I calculated the volume per atom, density of states near the Fermi level and density of 15 crystals that contain niobium with r2SCAN, using the unnamed code, and the values are collected below. The mean atomic mass requires no calculation beyond the formula itself.

| crystal | structure | volume per atom (Å³) | DOS within 0.2 eV of the Fermi level (states/eV per atom) | mean atomic mass (u) | density (g/cm³) |
|---|---|---|---|---|---|
| NbPtMo2 | P4_2/mmc | 16.05 | 1.15 | 119.97 | 12.41 |
| NbWMo2 | Cmm2 | 16.21 | 0.45 | 117.16 | 12.00 |
| Nb3Au | Pm-3n | 17.75 | 1.42 | 118.92 | 11.12 |
| NbRuMo2 | F-43m | 15.66 | 0.90 | 96.47 | 10.23 |
| HfNb2CN2 | I4/mmm | 11.27 | 0.39 | 67.39 | 9.93 |
| NbNi3 | P6_3/mmc | 12.03 | 0.53 | 67.25 | 9.28 |
| Nb3In | Pm-3n | 18.71 | 1.48 | 98.38 | 8.73 |
| NbVRuC | P-6m2 | 12.57 | 0.67 | 64.23 | 8.49 |
| NbAlCuRh | P4mm | 14.16 | 0.59 | 71.59 | 8.40 |
| Nb2V | I4/mmm | 16.47 | 1.55 | 78.92 | 7.96 |
| NbAlCuAg | P4mm | 15.24 | 0.29 | 72.83 | 7.93 |
| Ti2Nb | Cmcm | 17.58 | 1.22 | 62.88 | 5.94 |
| Ti2NbC3 | P-3m1 | 10.52 | 0.26 | 37.45 | 5.91 |
| MgNbAl2O6 | R32 | 9.36 | 0.45 | 26.72 | 4.74 |
| Ca3NbAs2C | P-6m2 | 22.99 | 0.56 | 53.57 | 3.87 |

In general, where the volume per atom is larger, the density of states near the Fermi level tends to be higher too. Compared with NbVRuC, NbWMo2 has a larger volume per atom (16.21 Å³ against 12.57 Å³) and still a density of states near the Fermi level that is lower (0.45 states/eV per atom against 0.67 states/eV per atom). Taking the 4 crystals that contain carbon separately, I get a mean density of states near the Fermi level of 0.47 states/eV per atom. The other crystals average 0.91 states/eV per atom. The volume per atom hardly separates NbPtMo2 (16.05 Å³) from NbWMo2 (16.21 Å³), but the density of states near the Fermi level does, at 1.15 states/eV per atom and 0.45 states/eV per atom. Of all entries, Nb2V shows the highest density of states near the Fermi level, at 1.55 states/eV per atom, while the lowest density of states near the Fermi level belongs to Ti2NbC3, at 0.26 states/eV per atom.